# Results for crystals that contain scandium: Poisson's ratio and maximum zone-centre phonon frequency without LO shift

The Poisson's ratio and maximum zone-centre phonon frequency without LO shift given here for 8 crystals that contain scandium were obtained by calculation, with PET-OMat-S as the method and UPET as the code.

\begin{tabular}{lrr}
\hline
crystal & Poisson's ratio & max. phonon at Γ, no LO shift (cm⁻¹) \\
\hline
ScHfGaAu (F-43m) & 0.4086 & 194.4 \\
LiScTe2 (R-3m) & 0.2405 & 258.4 \\
Y3Sc2InN6 (P3m1) & 0.2375 & 576.7 \\
Y3Sc2InN6 (P2/m) & 0.2250 & 603.8 \\
ScVC2 (R-3m) & 0.2193 & 679.4 \\
Sc3AlN4 (Pmmm) & 0.2075 & 672.9 \\
YScN2 (P-3m1) & 0.1993 & 590.3 \\
Sc5ZrN6 (C2/m) & 0.1912 & 613.2 \\
\hline
\end{tabular}

Of the crystals in the table, ScVC2 has the highest maximum zone-centre phonon frequency without LO shift, at 679.4 cm⁻¹, and ScHfGaAu the lowest maximum zone-centre phonon frequency without LO shift, at 194.4 cm⁻¹. In general, a higher Poisson's ratio goes along with a lower maximum zone-centre phonon frequency without LO shift in these crystals, with some exceptions.

One exception is ScVC2 compared with YScN2. Although the Poisson's ratio of ScVC2 is higher, at 0.2193 against 0.1993, its maximum zone-centre phonon frequency without LO shift of 679.4 cm⁻¹ is higher than the 590.3 cm⁻¹ of YScN2. If the crystals that contain nitrogen are taken separately, their 5 values of maximum zone-centre phonon frequency without LO shift average 611.4 cm⁻¹, whereas the others average 377.4 cm⁻¹. The crystals LiScTe2 and Y3Sc2InN6 (P3m1) have nearly the same Poisson's ratio (0.2405 and 0.2375) but clearly different values of maximum zone-centre phonon frequency without LO shift, 258.4 cm⁻¹ and 576.7 cm⁻¹ respectively.